# Change in volume per atom, distance to the site's neighbours and substitution energy of point defects in crystals that contain aluminium: Calculated Values

The table lists the change in volume per atom, distance to the site's neighbours and substitution energy of 10 point defects in crystals that contain aluminium, calculated with PET-OMAD-S in UPET 0.3.1.

| crystal | crystal structure | defect | change in volume (%) | mean distance to neighbours (Å) | substitution energy (eV) |
|---|---|---|---|---|---|
| AlGaO3 | R32 | Ge-doped, cell of 40 atoms | 0.659 | 1.926 | 4.7 |
| Al2Co | P2/m | Hg-doped, cell of 24 atoms | 1.782 | 2.729 | 1.0 |
| SrAl2Si2 | P-3m1 | Sn-doped, cell of 30 atoms | 1.276 | 2.636 | 0.6 |
| GaAlAs2 | R3m | Mg-doped, cell of 28 atoms | 1.303 | 2.561 | 0.5 |
| NbAl5 | R-3c | Zn-doped, cell of 36 atoms | -0.244 | 2.811 | 0.3 |
| GaAlN2 | P3m1 | B-doped, cell of 36 atoms | -3.260 | 1.649 | 0.0 |
| AlCu3Ag3Sn | Pm | Zn-doped, cell of 32 atoms | 0.676 | 2.825 | -0.1 |
| LaAlO3 | R-3c | Sr-doped, cell of 40 atoms | -0.363 | 2.702 | -0.4 |
| AlIn5N6 | P3m1 | Si-doped, cell of 36 atoms | -2.941 | 1.793 | -2.8 |
| Al2GaInN4 | R3m | Sc-doped, cell of 32 atoms | -0.797 | 2.042 | -3.8 |

The substitution energy ranges from -3.8 eV for Sc-doped Al2GaInN4 to 4.7 eV for Ge-doped AlGaO3. Crystals with a larger change in volume per atom mostly have a higher substitution energy as well. The tendency fails for Mg-doped GaAlAs2 and Ge-doped AlGaO3. Although Mg-doped GaAlAs2 has the larger change in volume per atom, 1.303 % against 0.659 %, its substitution energy of 0.5 eV is lower than the 4.7 eV of Ge-doped AlGaO3. The 3 crystals that contain nitrogen have a mean substitution energy of -2.2 eV, the others one of 0.9 eV. Only neutral defects are considered. Atoms are exchanged with the pure elements in the energies given.